### Calculated maximum atomic spin moment, Fermi velocity and volume per atom for crystals of space group Pmm2

For 10 crystals of space group Pmm2, the maximum atomic spin moment, Fermi velocity and volume per atom were calculated with LDA, using SIESTA 5.4.2, and are collected in the following table.

| crystal | max. spin moment of an atom (μB) | mean Fermi velocity (×10⁵ m/s) | volume per atom (Å³) |
|---|---|---|---|
| CoRu3 | 0.000 | 3.763 | 12.39 |
| TiTlSeO | 0.001 | 2.960 | 21.49 |
| Ni3Pd | 0.683 | 1.795 | 11.25 |
| CsTiSeO | 0.720 | 1.991 | 24.95 |
| RbTiSeO | 0.900 | 2.091 | 23.77 |
| KTiSeO | 0.913 | 2.082 | 22.32 |
| Co3Pd | 1.667 | 3.142 | 11.23 |
| Fe2NiPt | 2.587 | 2.855 | 11.81 |
| MnFePdPt | 3.291 | 2.847 | 13.19 |
| MgCrPBr | 3.592 | 3.069 | 23.59 |

No clear tendency is found when the Fermi velocity is compared with the maximum atomic spin moment in this set. Averaged over the 4 crystals that contain selenium, the maximum atomic spin moment comes to 0.633 μB. The other crystals give a mean of 1.970 μB.